**Mean nearest-neighbour distance and formation energy of crystals of space group P6_3mc**

For 11 crystals of space group P6_3mc the table gives mean nearest-neighbour distance and formation energy. The numbers were calculated with PBE, run in VASP.

```
crystal,mean nearest-neighbour distance (Å),formation energy (eV/atom)
TaSbC2,2.1105,0.605
NaGaBiI,2.8996,-0.013
VSiC2,1.9148,0.072
La7Pd3,2.9953,-0.517
ZnCdSe2,2.5362,-0.639
NbSiC2,1.9664,0.100
TiCuSn,2.6634,-0.222
MgZn2O3,1.9977,-1.848
TaSiC2,1.9699,0.072
Zn2CuO3,1.9802,-1.073
Zn2CdO3,2.0261,-1.254
```

The largest mean nearest-neighbour distance belongs to La7Pd3, at 2.9953 Å, and the smallest mean nearest-neighbour distance to VSiC2, at 1.9148 Å. Plot mean nearest-neighbour distance against formation energy for this set and you get a scatter without an obvious trend.